Point defects in crystals that contain rubidium: change in volume per atom, substitution energy and distance to the site's neighbours

For 12 point defects in crystals that contain rubidium, the change in volume per atom, substitution energy and distance to the site's neighbours were calculated at the PET-OMat-S+D3(BJ) level in UPET. The results are tabulated below.

```
crystal	crystal structure	defect	change in volume (%)	substitution energy (eV)	mean distance to neighbours (Å)
RbNaH2O2	Pm	Ag-doped, cell of 36 atoms	-4.2	2.0	2.20
CsRb3H4	Pm-3m	Ba-doped, cell of 32 atoms	-1.6	-0.4	2.72
RbKIBr	P4/mmm	Se-doped, cell of 32 atoms	-0.7	2.2	3.28
Rb2AgMoCl6	Fm-3m	S-doped, cell of 30 atoms	-0.5	1.5	2.34
RbCdF3	cubic perovskite	Sr-doped, cell of 40 atoms	-0.4	-1.7	2.89
Rb2SnBr6	Fm-3m	In-doped, cell of 36 atoms	0.0	0.7	2.70
RbKAs2F12	P-1	Ge-doped, cell of 32 atoms	0.2	1.0	1.83
Rb3BrCl2	P-6m2	Se-doped, cell of 24 atoms	0.2	3.0	3.41
RbK2Cl3	I4/mmm	Br-doped, cell of 30 atoms	1.1	0.5	3.28
RbAu	CsCl type	Cd-doped, cell of 32 atoms	1.2	0.5	3.68
RbLi2H3	P-3m1	Cd-doped, cell of 24 atoms	1.4	1.9	2.12
Rb2MnS2	Ibam	Bi-doped, cell of 30 atoms	4.3	2.0	2.82
```

The distance to the site's neighbours was largest for Cd-doped RbAu (3.68 Å) and smallest for Ge-doped RbKAs2F12 (1.83 Å). The change in volume per atom did not follow the distance to the site's neighbours in any evident way. Of the entries, 3 contain hydrogen. Their mean distance to the site's neighbours was 2.35 Å, against 2.91 Å for the others.

The defects were treated as neutral. Energies were referenced to exchange of atoms with the pure elements.